# Results: maximum atomic spin moment and maximum gap near the Fermi level for point defects in crystals that contain oxygen

I ran r2SCAN calculations in GPAW for 16 point defects in crystals that contain oxygen and collected their maximum atomic spin moment and maximum gap near the Fermi level in the table below.

```
crystal     crystal structure                                      defect  max. spin moment of an atom (μB)  max. gap near the Fermi level (eV)
BPO4                      I-4                  Sn-doped, cell of 30 atoms                              0.11                                 5.1
Ba2SrTi3O9               Amm2                  Fe-doped, cell of 30 atoms                              3.32                                 0.6
MgV2O6                   C2/m          Mg-on-V antisite, cell of 27 atoms                              0.32                                 1.7
MgZnO2                    R3m                Zn vacancy, cell of 27 atoms                              0.21                                 2.5
SrSnO3                    R-3                  In-doped, cell of 30 atoms                              0.11                                 3.2
ZrHfGe2O8                 I-4                  In-doped, cell of 24 atoms                              0.08                                 4.6
SiO2                   P3_221                                    11.1% Sb                              0.21                                 3.2
RbNa2BO3                 Pmmn                  Si-doped, cell of 28 atoms                              0.19                                 1.6
ZnCr2O4              I4_1/amd            O interstitial, cell of 29 atoms                              2.70                                 2.2
CaAs2O6                 P-31m                  Si-doped, cell of 27 atoms                              0.09                                 4.3
MgZn2CdO4                Amm2                  Ni-doped, cell of 32 atoms                              1.66                                 0.5
Rb3TaO8                 I-42m  Rb vacancy (8-fold site), cell of 23 atoms                              0.08                                 3.9
Mn3O4                I4_1/amd                                    8.33% Zn                              4.35                                 0.6
TiO2                     Pbcn                   V-doped, cell of 24 atoms                              0.95                                 1.5
AlCuO2               P6_3/mmc                  Cd-doped, cell of 32 atoms                              0.14                                 1.0
TiSnO3                   P4mm                  Bi-doped, cell of 30 atoms                              0.20                                 1.3
```

Sn-doped BPO4 has the largest maximum gap near the Fermi level in the table, 5.1 eV, and Ni-doped MgZn2CdO4 has the smallest maximum gap near the Fermi level, 0.5 eV. As a rule in this table, a larger maximum atomic spin moment goes together with a smaller maximum gap near the Fermi level. I note the O interstitial in ZnCr2O4 against Cd-doped AlCuO2 as an exception: the maximum atomic spin moment is 2.70 μB vs. 0.14 μB, so the maximum atomic spin moment of the O interstitial in ZnCr2O4 is larger, while its maximum gap near the Fermi level, 2.2 eV, is larger than the 1.0 eV I get for Cd-doped AlCuO2. The 3 crystals that contain titanium have a mean maximum gap near the Fermi level of 1.1 eV, the others one of 2.6 eV.